**Computed maximum gap near the Fermi level and maximum atomic spin moment for point defects in crystals that contain germanium**

The maximum gap near the Fermi level and maximum atomic spin moment reported here for 12 point defects in crystals that contain germanium are calculated values. I obtained them with WC, as implemented in SIESTA, and list them in the table. I took the crystal structures from earlier relaxations performed with PBE.

```
crystal,crystal structure,defect,max. gap near the Fermi level (eV),max. spin moment of an atom (μB)
ZrHfGe2O8,I-4,"Al-doped, cell of 24 atoms",3.72,0.13
Mg4SiGeO8,P3m1,"Mg vacancy (site 2 of 2), cell of 27 atoms",3.46,0.34
Zr2SiGeO8,I-4,"Zr vacancy (site 1 of 2), cell of 23 atoms",3.24,0.60
SiGeN2O,Cm,"Al-doped, cell of 30 atoms",3.11,0.23
Si2GeN4,Pm,"Ge vacancy (site 2 of 2), cell of 27 atoms",2.81,0.88
Si3Ge3N8,C2,"B-doped, cell of 28 atoms",2.58,0.13
MgGeO3,R-3,"Ag-doped, cell of 40 atoms",1.95,0.40
SiGeO4,C222_1,"P-doped, cell of 24 atoms",1.64,0.78
Si3GeSn4O16,Imm2,"Sn vacancy (site 3 of 4), cell of 23 atoms",1.31,0.55
Si5GeN8,I-4,"N vacancy (next to 1 Ge and 2 Si), cell of 27 atoms",1.18,0.33
Ge3N4,P6_3/m,"C-doped, cell of 28 atoms",0.90,0.60
GeSe2,Fdd2,16.7% Sb,0.76,0.28
```

I find the largest maximum gap near the Fermi level for Al-doped ZrHfGe2O8 (3.72 eV) and the smallest maximum gap near the Fermi level for GeSe2 with 16.7% Sb (0.76 eV). The maximum gaps near the Fermi level and maximum atomic spin moments in the table do not vary together in any evident manner. The mean maximum gap near the Fermi level is 2.63 eV among the 7 crystals that contain oxygen and 1.65 eV among those that do not.